For 10 crystals with the zinc-blende structure, the Poisson's ratio and band gap were computed with r2SCAN+rVV10. The program used was VASP. The table summarises the results.

```
crystal  Poisson's ratio  band gap (eV)
BP                  0.12            1.4
SnC                 0.23            1.0
HgTe                0.36            0.0
GaN                 0.28            2.1
SiGe                0.21            0.7
BN                  0.12            4.9
InBi                0.32            0.0
AlSb                0.26            1.4
HgS                 0.40            0.0
BAs                 0.14            1.3
```

If we separate the 3 crystals that contain boron from the rest, we find an average Poisson's ratio of 0.13 for this group and 0.29 for the remaining crystals. Broadly speaking, the band gap decreases as the Poisson's ratio increases in this set, so that a higher Poisson's ratio generally means a smaller band gap. The tendency does not hold for every pair. Compare GaN and SiGe: GaN has the higher Poisson's ratio (0.28 against 0.21), while its band gap is larger (2.1 eV against 0.7 eV).